**Sheets that contain iodine compared by ionisation energy and electron affinity**

For 7 sheets that contain iodine the table gives ionisation energy and electron affinity. The numbers were calculated with LDA, run in CP2K 2026.2. The crystal structures were relaxed beforehand with PBE+D3(BJ), a different method from the one used here.

| crystal | form | ionisation energy (eV) | electron affinity (eV) |
|---|---|---|---|
| PbI2 | 3 layers | 6.4 | 4.26 |
| Y2GeI2 | 3 layers | 4.7 | 4.67 |
| NaGeI3 | single layer | 6.2 | 3.47 |
| NiI2 | single layer | 5.3 | 5.10 |
| CrI3 | single layer | 5.9 | 4.77 |
| MgCdI4 | 4 layers | 6.5 | 4.34 |
| CaMg2I6 | 2 layers | 6.8 | 3.30 |

On the whole, the crystals with a larger electron affinity are the ones with a lower ionisation energy. MgCdI4 breaks this: its electron affinity is larger than that of NaGeI3, 4.34 eV against 3.47 eV, yet its ionisation energy is higher, 6.5 eV against 6.2 eV. Looking at electron affinity, the range runs from 3.30 eV for CaMg2I6 up to 5.10 eV for NiI2.